Crystals of space group I4/mmm: computed density, elastic constant C33, minimum optical phonon frequency and linear thermal expansion coefficient at 300 K

For 11 crystals of space group I4/mmm, the density, elastic constant C33, minimum optical phonon frequency and linear thermal expansion coefficient at 300 K were computed with PET-OMAD-S in UPET. The table shows them.

```
crystal   density (g/cm³)  C33 (GPa)  min. optical phonon at Γ (cm⁻¹)  linear thermal expansion at 300 K (×10⁻⁶/K)
WSi2                9.930      519.4                              258                                         6.92
Ti2VC3              5.330      543.7                              232                                         6.38
HfTi2CN2            8.400      604.6                              172                                         6.93
Nb2Mo               9.320      286.0                              172                                         6.17
TaW2               18.642      358.2                              154                                         5.29
NbPd3              11.425      301.2                              146                                        10.71
LaCo2Si2            6.691      149.0                              146                                        13.78
Al3Mo2              5.980      256.7                              135                                         8.72
ZrTa2C3            11.837      626.7                              127                                         5.68
YAg2                8.237      148.6                              110                                        14.77
CuAuSn             11.875      162.0                               34                                        19.52
```

The elastic constant C33 is highest for ZrTa2C3 (626.7 GPa) and lowest for YAg2 (148.6 GPa). As a tendency, a larger linear thermal expansion coefficient at 300 K goes with a lower elastic constant C33. Compare HfTi2CN2 with Nb2Mo: linear thermal expansion coefficient at 300 K 6.93 ×10⁻⁶/K against 6.17 ×10⁻⁶/K, elastic constant C33 604.6 GPa against 286.0 GPa. The linear thermal expansion coefficient at 300 K of HfTi2CN2 is larger, and still its elastic constant C33 is higher. Averaged over the 3 crystals that contain carbon, the elastic constant C33 is 591.7 GPa, against 272.6 GPa for the rest.